The table gives minimum direct gaps of 19 crystals of space group P3m1. These are calculated values, obtained with PBE0@PBE in GPAW 26.7.0. The input structures had already been relaxed using PBEsol. The mean atomic mass is not a calculated result. It follows from the formula. Some of these crystals exist only on paper. Calculations like these do not show which ones can be made.

```
crystal,mean atomic mass (u),minimum direct gap (eV)
BeCdSeS,58.11,2.7
Mg2Zn2Se3S,56.04,3.6
AlInAsP,61.92,2.6
Al2GaSb3,81.49,1.7
Y2GaN3,48.26,3.0
Cd3SeS2,80.05,2.4
AlBP2,24.93,2.8
AlGa5As6,68.76,2.0
YAlInN3,45.45,3.8
Al2GaN3,27.62,5.0
Ga5InP6,54.11,2.4
Zn3SeS2,56.54,3.5
Mg4SiGeO8,23.28,6.6
CaMg2BiP,65.73,1.9
BaAlSiH,48.35,2.3
Zr2SiGeO8,34.26,6.4
Zn2TeS,72.60,1.8
Si7SnC8,25.71,4.2
SrGaGeH,57.75,1.8
```

The minimum direct gap ranges from 1.7 eV for Al2GaSb3 to 6.6 eV for Mg4SiGeO8. In most cases, a higher mean atomic mass goes with a smaller minimum direct gap. Compare Cd3SeS2 and SrGaGeH. Mean atomic mass: 80.05 u and 57.75 u. Minimum direct gap: 2.4 eV and 1.8 eV. So Cd3SeS2 has the higher mean atomic mass but the larger minimum direct gap. The same kind of exception occurs for BeCdSeS and BaAlSiH. BeCdSeS has the higher mean atomic mass, 58.11 u compared with 48.35 u. Its minimum direct gap, however, is larger, 2.7 eV compared with 2.3 eV.